We calculate the formation energy, volume per atom and density of 16 crystals that contain nitrogen with PBE+D3(BJ) in VASP 6.6.1 and collect the values in the table below.

```
crystal           formation energy (eV/atom)  volume per atom (Å³)  density (g/cm³)
GaB7PN7 (Imm2)                        -0.199                10.461             2.72
MgZn2Si3N6 (Cm)                       -0.706                10.577             4.23
B7SbN8 (Imm2)                         -0.316                10.105             3.18
B6AsN5 (Amm2)                         -0.611                10.042             2.89
B6SbN7 (Fmm2)                         -0.639                10.056             3.36
In3B5N8 (P3m1)                         0.157                11.370             4.66
AlB7N8 (Amm2)                         -1.105                 9.575             2.33
InPN2 (P3m1)                           0.274                13.854             5.21
LiH2N (P4_2/ncm)                      -0.556                 6.961             1.37
LiH4C3N3O4 (P-1)                      -0.935                 9.185             1.84
GaB3AsN3 (Cm)                         -0.182                12.001             3.79
GaB7P4N4 (Pmm2)                       -0.323                12.436             2.71
B4SbN3 (Imm2)                          0.121                13.410             3.20
InB5N6 (P-6m2)                         0.419                11.273             3.10
AlB5PN5 (Cm)                          -0.911                11.914             2.11
HgSiN2 (P-6m2)                         1.165                14.597             7.30
```

In most pairs of crystals, the one with the higher formation energy also has the larger volume per atom. B7SbN8 breaks the pattern relative to AlB5PN5. Its formation energy is higher (-0.316 eV/atom against -0.911 eV/atom), and still its volume per atom is smaller (10.105 Å³ against 11.914 Å³). The 3 crystals that contain indium have a mean formation energy of 0.283 eV/atom, the others one of -0.400 eV/atom.